This table holds calculated distance to the site's neighbours and change in volume per atom for 9 point defects in crystals that contain cadmium. The method was r2SCAN, and the program was VASP.

```
crystal,crystal structure,defect,mean distance to neighbours (Å),change in volume (%)
Zn2Cd4Se3S3,P3m1,"Br-doped, cell of 36 atoms",2.861,2.916
Cd4Se3S,Pm-3m,25% In,2.834,1.668
Cd2SeS,P3m1,16.7% I,3.089,3.393
CdSnAs2,I-42d,"Ge-doped, cell of 32 atoms",2.468,-1.394
Zn3Cd5Se4S4,Cm,20% Ga,2.428,-1.109
Cd3Se2S,P3m1,8.33% Sb,2.756,1.041
CdS,wurtzite,"Hg-doped, cell of 36 atoms",2.572,0.135
ZnCdSe2,P3m1,"P-doped, cell of 36 atoms",2.441,-0.780
ZnCd2TeSe2,P3m1,25% Bi,2.913,3.852
```

In most cases, where the change in volume per atom is larger, the distance to the site's neighbours is larger. Not all pairs follow the trend. Zn3Cd5Se4S4 with 20% Ga has a larger change in volume per atom than Ge-doped CdSnAs2 (-1.109 % vs. -1.394 %). Its distance to the site's neighbours is smaller, though: 2.428 Å vs. 2.468 Å. Top of the range in distance to the site's neighbours: Cd2SeS with 16.7% I, 3.089 Å. Bottom: Zn3Cd5Se4S4 with 20% Ga, 2.428 Å.